Table of Grüneisen parameter, volume per atom and density for crystals that contain tellurium

This table covers 8 crystals that contain tellurium. Its columns give the Grüneisen parameter, volume per atom and density. The numbers come from PBEsol calculations run in VASP.

```
crystal      structure  Grüneisen parameter at 300 K  volume per atom (Å³)  density (g/cm³)
Sr3CaTe4         Pm-3m                          1.50                 35.03             4.82
SnPb3Te4         Pm-3m                          2.39                 32.83             7.91
Te5Se               P1                          1.06                 30.59             6.49
Tl2Bi2TeSe3         Cm                          1.72                 29.97             8.25
Mg2TeSe          P-4m2                          0.45                 29.59             3.58
LiGa2AgTe4         I-4                          0.69                 29.51             5.38
Zn4Te3Se         P-4m2                          0.87                 26.50             5.66
CuBTe2           I-42d                          1.09                 21.17             6.46
```

Now compare the density with the Grüneisen parameter. Crystals with a higher density mostly have a larger Grüneisen parameter as well. This is a tendency, not a strict rule. Take Te5Se and Sr3CaTe4 as a counterexample. Their density values are 6.49 g/cm³ and 4.82 g/cm³. Their Grüneisen parameter values are 1.06 and 1.50. So Te5Se has the higher density, but its Grüneisen parameter is smaller. Let us start with the Grüneisen parameter. SnPb3Te4 has the largest Grüneisen parameter in the table, at 2.39. Mg2TeSe has the smallest, at 0.45.